The table below lists the formation energy and mean nearest-neighbour distance of 10 crystals that contain chromium, calculated with SevenNet-l3i5 in SevenNet. Unlike the other columns, the mean atomic mass was not calculated. It is fixed by the formula of each crystal.

| crystal | formation energy (eV/atom) | mean atomic mass (u) | mean nearest-neighbour distance (Å) |
|---|---|---|---|
| CrSi2 (P6_222) | -0.386 | 36.1 | 2.472 |
| Cr2FeS4 (spinel) | -0.575 | 41.2 | 2.241 |
| CrCuS2 (R3m) | -0.541 | 44.9 | 2.294 |
| CrMo7N8 (P3m1) | -0.431 | 52.2 | 2.129 |
| CrFeNi2 (Pmmm) | -0.084 | 56.3 | 2.446 |
| TaCrRu2N4 (P3m1) | -0.058 | 61.4 | 2.065 |
| TiCr2Ge6 (C222) | -0.127 | 65.3 | 2.579 |
| SrCrCdBiSe6 (F-43m) | -0.298 | 93.5 | 2.729 |
| TiCr2Sn6 (C222) | 0.164 | 96.0 | 2.932 |
| CrPb2 (P6_222) | 0.468 | 155.5 | 3.236 |

There is a general tendency for the mean atomic mass to rise with the mean nearest-neighbour distance: a larger mean nearest-neighbour distance mostly goes with a higher mean atomic mass. The trend does not hold everywhere. Compare CrSi2 and TaCrRu2N4, with a mean nearest-neighbour distance of 2.472 Å and 2.065 Å respectively. Although CrSi2 has the larger mean nearest-neighbour distance, its mean atomic mass of 36.1 u is lower than the 61.4 u found for TaCrRu2N4. The largest mean nearest-neighbour distance here is that of CrPb2, 3.236 Å, and the smallest is found for TaCrRu2N4, 2.065 Å.